### Crystals of space group Pm-3m: Debye temperature, density and entropy at 298 K

Here we compare 16 crystals of space group Pm-3m. We calculate their Debye temperature, density and entropy at 298 K with PBEsol, using Quantum ESPRESSO 7.5. The formula fixes the mean atomic mass, so no calculation enters it.

\begin{tabular}{lrrrr}
\hline
crystal & mean atomic mass (u) & elastic Debye temperature (K) & density (g/cm³) & entropy at 298 K (J/(K·mol of atoms)) \\
\hline
InNi3N & 61.0 & 424.8 & 9.09 & 29.1 \\
Sn3PbSe4 & 109.9 & 233.8 & 6.83 & 48.5 \\
TiNb3H8 & 27.9 & 594.0 & 6.18 & 10.6 \\
Ti3NbC4 & 35.6 & 899.4 & 5.79 & 13.5 \\
BaSr3O4 & 58.0 & 392.7 & 5.36 & 30.8 \\
NaAg3Cl4 & 61.1 & 181.7 & 4.95 & 44.4 \\
LaB6 & 29.1 & 803.8 & 4.80 & 12.0 \\
Ba4SeS3 & 90.6 & 242.4 & 4.59 & 41.1 \\
TiAl3N4 & 23.1 & 1082.8 & 4.43 & 12.0 \\
SrCa3Se4 & 65.5 & 313.7 & 4.11 & 36.6 \\
Rb4I3Br & 100.3 & 115.6 & 3.57 & 58.7 \\
Mg8SiGe3 & 36.7 & 458.2 & 2.85 & 28.7 \\
Ca3MgS4 & 34.1 & 480.5 & 2.66 & 28.9 \\
CaMg3S4 & 30.2 & 533.2 & 2.66 & 27.3 \\
Na4BrCl3 & 34.8 & 277.1 & 2.49 & 38.3 \\
CaB6 & 15.0 & 892.1 & 2.47 & 12.1 \\
\hline
\end{tabular}

The Debye temperature ranges from 115.6 K for Rb4I3Br to 1082.8 K for TiAl3N4. The Debye temperature and the entropy at 298 K mostly move in opposite directions in this table. Ti3NbC4 and TiNb3H8 break the tendency. The Debye temperature is higher for Ti3NbC4 (899.4 K, against 594.0 K), while the entropy at 298 K is higher for Ti3NbC4 (13.5 J/(K·mol of atoms), against 10.6 J/(K·mol of atoms)). The mean Debye temperature comes to 858.7 K for the 3 crystals that contain titanium, against 411.5 K for the rest.